Nitrogen interstitials and their maximum shift of a host atom and density of states near the Fermi level

Here are 9 nitrogen interstitials. The columns show maximum shift of a host atom and density of states near the Fermi level. These are calculated values. The method is PBE, and the program is VASP.

```
crystal	crystal structure	defect	max. shift of a host atom (Å)	DOS within 0.4 eV of the Fermi level (states/eV per atom)
HfN	rock salt	N interstitial, cell of 33 atoms	0.3	0.3
TaB2	P6/mmm	N interstitial, +0.75% biaxial strain in the (0001) plane, cell of 25 atoms	0.3	0.3
Zr3Ti2N5	R-3m	N interstitial, cell of 41 atoms	0.7	0.4
Ti2CN	Pmm2	N interstitial, cell of 33 atoms	1.3	0.6
W3MoB8	P3m1	N interstitial, cell of 49 atoms	0.4	0.3
Ir	fcc	N interstitial, cell of 28 atoms	0.2	0.9
ZrHf7C8	P4/mmm	N interstitial, cell of 33 atoms	0.6	0.2
Be2B	antifluorite	N interstitial, cell of 49 atoms	2.1	0.2
Ta5NbN6	Cm	N interstitial, cell of 25 atoms	0.1	0.1
```

The N interstitial in Ir has the highest density of states near the Fermi level in the table, at 0.9 states/eV per atom. The N interstitial in Ta5NbN6 has the lowest, at 0.1 states/eV per atom. The maximum shift of a host atom and the density of states near the Fermi level show no clear relation in this table.